We begin with a table of 6 crystals that contain boron, giving the density of states near the Fermi level, maximum atomic orbital moment and net spin moment per atom of each as calculated with PBEsol+SOC in the program VASP 6.6.1. Before these calculations were made, each structure was relaxed using PBEsol.

```
crystal,DOS within 0.2 eV of the Fermi level (states/eV per atom),max. orbital moment of an atom (μB),net moment per atom (μB)
FeCo3B4 (Pm),0.56,0.006,0.1
CrB2 (P6/mmm),0.86,0.014,0.2
MnB2 (P6/mmm),0.31,0.001,0.6
MnB (Cmcm),0.61,0.013,0.8
SmB5C (P4mm),1.16,1.689,0.8
Fe6Ge2B (P-62m),0.55,0.055,1.4
```

Looking down the density of states near the Fermi level column, the values run from 0.31 states/eV per atom for MnB2 up to 1.16 states/eV per atom for SmB5C. Crystals with a higher density of states near the Fermi level tend, on the whole, to have a larger maximum atomic orbital moment as well. Compare MnB with Fe6Ge2B: MnB has the higher density of states near the Fermi level, 0.61 states/eV per atom as against 0.55 states/eV per atom, and yet its maximum atomic orbital moment (0.013 μB) is smaller than that of Fe6Ge2B (0.055 μB).